The maximum atomic spin moment and volume per atom below were calculated for 12 crystals of four elements with HISS, using the unnamed plane-wave code.

```
crystal     structure  max. spin moment of an atom (μB)  volume per atom (Å³)
HfVSn2O8         Immm                             0.879                  11.4
BaSrCo4O6        C2/m                             0.921                  13.9
Ba2SrRuO6         R-3                             1.257                  15.2
Mg4ZnNi3O8      P-6m2                             1.760                  10.9
CoNiPd4Sn2       Pmmm                             1.925                  15.1
KNaMnCl6         P312                             3.337                  28.9
KMnAgCl6         P312                             3.367                  28.8
FeCoRuGe         R-3m                             3.482                  12.6
FeAg2GeSe4     Pmn2_1                             3.636                  25.1
AlFeAu2O4        R-3m                             4.210                  11.7
Ba2TaFeO6       Fm-3m                             4.280                  13.1
Gd4BiSbC4      P4/mmm                             6.970                  20.6
```

Volume per atom ranges from 10.9 Å³ for Mg4ZnNi3O8 to 28.9 Å³ for KNaMnCl6. Here volume per atom says little about maximum atomic spin moment. Mean volume per atom: 12.7 Å³ for the 6 crystals that contain oxygen, 21.9 Å³ for the rest.